Table of net spin moments per atom for crystals of four elements

Below you find the net spin moments per atom for 8 crystals of four elements. The numbers are calculated values. We used PBEsol+U in VASP 6.6.1. The crystal structures were relaxed beforehand with a different method, PBE. The column for mean atomic mass needs no calculation. The formula gives it directly.

| crystal | structure | net moment per atom (μB) | mean atomic mass (u) |
|---|---|---|---|
| Ti2GaCuO6 | P4/mmm | 0.022 | 32.50 |
| Ti2CoNiO6 | R3 | 0.500 | 30.94 |
| CoGeSnO4 | Pm | 0.429 | 44.90 |
| Mn2InAgTe4 | I-42m | 0.000 | 105.37 |
| LiMn2InTe4 | I-42m | 0.000 | 92.75 |
| Mn2InCuTe4 | I-42m | 0.000 | 99.83 |
| CrAgSeS | R3m | 0.750 | 67.72 |
| Hf2TiTaO8 | P-4m2 | 0.061 | 59.48 |

Among the crystals that contain indium, 3 in all, the mean net spin moment per atom is 0.000 μB. Among the others it is 0.352 μB. Crystals with a larger net spin moment per atom tend to have a lower mean atomic mass. The tendency does not always hold. For CrAgSeS the net spin moment per atom is 0.750 μB, for Ti2GaCuO6 it is 0.022 μB. The mean atomic mass of CrAgSeS is 67.72 u, which is higher than the 32.50 u of Ti2GaCuO6.